### Density and volume per atom computed for a set of crystals of two elements

The density and volume per atom of 13 crystals of two elements were computed at the r2SCAN-L level with VASP 6.6.1. The table below collects the results. The column for mean atomic mass was derived from the chemical formula, not calculated.

```
crystal     structure  density (g/cm³)  volume per atom (Å³)  mean atomic mass (u)
HfW2      cubic Laves            16.50                  18.3                   182
AuPd            Fd-3m            15.01                  16.8                   152
TaGe            P2_13            12.50                  16.8                   127
Cd2Cu    antifluorite             7.75                  20.6                    96
MoGe            P2_13             9.02                  15.5                    84
TaSi2            Cmcm             8.72                  15.1                    79
NiGe        CsCl type             8.41                  13.0                    66
CdO         CsCl type             8.62                  12.4                    64
MoP2           Cmc2_1             5.85                  14.9                    53
CrP         NiAs type             5.59                  12.3                    41
Ti2N           rutile             4.93                  12.3                    37
Si7Ge            C2/m             2.59                  21.6                    34
Si7C             C2/m             2.31                  18.7                    26
```

Averaged over the 3 crystals that contain silicon, the volume per atom was 18.5 Å³. For the remaining crystals the mean was 15.3 Å³. The mean atomic mass showed no clear dependence on volume per atom across the table.